Here we look at 11 crystals of three elements. Their net spin moment per atom and formation energy were calculated with PBE+U in VASP and are given in the table.

```
crystal	structure	net moment per atom (μB)	formation energy (eV/atom)
RbFe2F7	Cmmm	0.00	-2.72
LuMn2O4	I4_1/a	0.00	-2.59
NbMn6O12	R-3	1.21	-2.09
V2TlO4	Pnma	0.43	-2.07
Cr2S3O9	P6_3/m	0.00	-1.86
VSeO4	P2_1/c	0.17	-1.83
Ni4SnO8	R-3m	0.31	-1.13
EuAl8Ir4	I4/mmm	0.54	-0.69
Gd3Ga7Cu4	C2/m	1.55	-0.45
Gd4Os7Ge6	Im-3m	1.59	-0.35
GdRe2B2	Fddd	1.41	-0.21
```

As a rule of thumb for this table, the net spin moment per atom is larger in crystals whose formation energy is higher. VSeO4 and NbMn6O12 go against this. Although VSeO4 has the higher formation energy of the two, −1.83 eV/atom against −2.09 eV/atom, its net spin moment per atom is smaller, 0.17 μB against 1.21 μB. With formation energies of −2.09 eV/atom and −2.07 eV/atom, NbMn6O12 and V2TlO4 are nearly alike in this respect, yet the net spin moment per atom of NbMn6O12 is 1.21 μB and that of V2TlO4 is 0.43 μB.